Values for volume per atom, band gap and density of 12 crystals of space group I-4 that contain nitrogen come from PBEsol calculations run in VASP.

| crystal | volume per atom (Å³) | band gap (eV) | density (g/cm³) |
|---|---|---|---|
| Si2GeSnN4 | 12.55 | 0.000 | 5.02 |
| KLi3H8N4 | 10.35 | 2.235 | 1.24 |
| MgCdPb2N4 | 15.96 | 0.000 | 7.89 |
| BNO4 | 8.06 | 6.390 | 3.05 |
| HfC5N8 | 8.92 | 1.065 | 4.66 |
| LiH2N | 7.65 | 3.241 | 1.25 |
| GaNO4 | 11.07 | 4.240 | 3.69 |
| YGa2InN4 | 13.75 | 1.307 | 6.02 |
| YAlGa2N4 | 12.53 | 2.012 | 5.16 |
| AlIn2AsN4 | 14.05 | 0.257 | 5.73 |
| GaInSb2N4 | 15.68 | 0.000 | 6.41 |
| AlNO4 | 10.91 | 5.819 | 2.66 |

MgCdPb2N4 has the largest volume per atom (15.96 Å³), LiH2N the smallest (7.65 Å³). The density and the volume per atom tend to move together: higher density, larger volume per atom.

One exception is BNO4. Its density is higher than that of KLi3H8N4 (3.05 g/cm³ vs 1.24 g/cm³), but its volume per atom is smaller (8.06 Å³ vs 10.35 Å³). Density is the mean atomic mass divided by the volume per atom. With mass in u and volume in Å³, multiply by 1.6605 to get g/cm³.